**Band gaps of crystals of space group C2/m**

This table covers 7 crystals of space group C2/m. Their band gaps were calculated with HLE16 using VASP 6.6.1. Relaxed structures served as input, obtained beforehand with HSE06. Being fixed by the formula, the mean atomic mass is listed for reference and was not calculated.

| crystal | mean atomic mass (u) | band gap (eV) |
|---|---|---|
| Co2As2O7 | 34.5 | 0.000 |
| HfCu2Se3 | 90.4 | 1.048 |
| LaAlCu2O4 | 44.6 | 1.438 |
| LaAlAu2O4 | 78.0 | 1.546 |
| LaAlAg2O4 | 55.7 | 2.202 |
| Ba2TaBiO6 | 76.1 | 3.002 |
| SrCa4O5 | 32.8 | 4.584 |

Of the crystals listed, SrCa4O5 has the largest band gap, 4.584 eV, and Co2As2O7 the smallest, 0.000 eV. The band gap gives little guide to the mean atomic mass here. Replacing one element by the next in its group gives no steady trend in band gap: LaAlCu2O4 1.438 eV, LaAlAg2O4 2.202 eV, LaAlAu2O4 1.546 eV.